**Calculated c-axis phonon-limited resistivity at 300 K and electron–phonon coupling constant of crystals of space group P4/mmm**

We calculated the c-axis phonon-limited resistivity at 300 K and electron–phonon coupling constant of 8 crystals of space group P4/mmm with PBEsol as implemented in ABINIT, and the table that follows reports the values obtained. The mean atomic mass is included for comparison. It follows from the formula and is not an outcome of the calculations.

| crystal | mean atomic mass (u) | c-axis phonon-limited resistivity at 300 K (μΩ cm) | electron–phonon coupling λ |
|---|---|---|---|
| HfTaC2 | 95.87 | 12.7 | 0.5 |
| ZrHfN2 | 74.43 | 10.6 | 0.7 |
| ZrTaC2 | 74.05 | 14.8 | 0.6 |
| ScHfN2 | 62.87 | 8.6 | 0.4 |
| HfTiC2 | 62.59 | 17.2 | 0.2 |
| ScZrN2 | 41.05 | 9.2 | 0.4 |
| ZrTiC2 | 40.78 | 20.7 | 0.2 |
| LiMg | 15.62 | 7.0 | 0.3 |

Across this table, the electron–phonon coupling constant and the c-axis phonon-limited resistivity at 300 K show no clear relation to each other. Of all the crystals listed, ZrTiC2 shows the highest c-axis phonon-limited resistivity at 300 K (20.7 μΩ cm) and LiMg the lowest (7.0 μΩ cm).